Values: band gap and volume per atom of 10 crystals that contain lanthanum, obtained from PBE calculations run in VASP. The mean atomic mass follows directly from the formula.

<table>
<tr><th>crystal</th><th>band gap (eV)</th><th>volume per atom (Å³)</th><th>mean atomic mass (u)</th></tr>
<tr><td>LaGaB2O6 (R3)</td><td>3.510</td><td>12.05</td><td>32.6</td></tr>
<tr><td>LaLuAl2O6 (P4/mmm)</td><td>3.232</td><td>10.50</td><td>46.4</td></tr>
<tr><td>La2YScO6 (P4/mmm)</td><td>1.957</td><td>14.83</td><td>50.8</td></tr>
<tr><td>Ba2LaCu3O7 (Pmmm)</td><td>0.000</td><td>14.30</td><td>55.1</td></tr>
<tr><td>La3ScO6 (Amm2)</td><td>3.715</td><td>15.91</td><td>55.8</td></tr>
<tr><td>LaCuSO (P4/nmm)</td><td>1.687</td><td>17.07</td><td>62.6</td></tr>
<tr><td>La2Al3Ru (R-3m)</td><td>0.000</td><td>20.97</td><td>76.6</td></tr>
<tr><td>LaFeTe3 (cubic perovskite)</td><td>0.000</td><td>28.30</td><td>115.5</td></tr>
<tr><td>La2AlPt4Si2Ge (P2_1/m)</td><td>0.000</td><td>19.16</td><td>121.4</td></tr>
<tr><td>LaAuSn (P6_3mc)</td><td>0.000</td><td>26.52</td><td>151.5</td></tr>
</table>

In most pairs of crystals, the one with the larger band gap has the lower mean atomic mass. La3ScO6 goes against this: its band gap is larger than that of LaLuAl2O6 (3.715 eV against 3.232 eV), yet its mean atomic mass is higher (55.8 u against 46.4 u). A further exception concerns LaCuSO and Ba2LaCu3O7. Although the band gap of LaCuSO is larger (1.687 eV against 0.000 eV), its mean atomic mass is higher (62.6 u against 55.1 u).